**On the band gap, lattice parameter a and effective electron mass of crystals of space group R3c**

We calculated the band gap, lattice parameter a and effective electron mass of 6 crystals of space group R3c with r2SCAN+rVV10, running the unnamed code, and the values are set out in the table below.

```
crystal,band gap (eV),a (Å),electron mass (mₑ)
BiFeO3,1.89,5.559,3.10
MgSiO3,6.50,4.822,0.43
AlInS3,2.26,6.308,0.17
MgPbO3,1.36,5.383,0.29
MgTiO3,3.89,5.059,1.86
ScAlO3,5.26,5.061,3.18
```

As a tendency, the band gap decreased across the table as the lattice parameter a increased. One exception was AlInS3: its lattice parameter a was larger than that of MgPbO3 (6.308 Å against 5.383 Å), yet its band gap, 2.26 eV, was larger than the 1.36 eV of MgPbO3.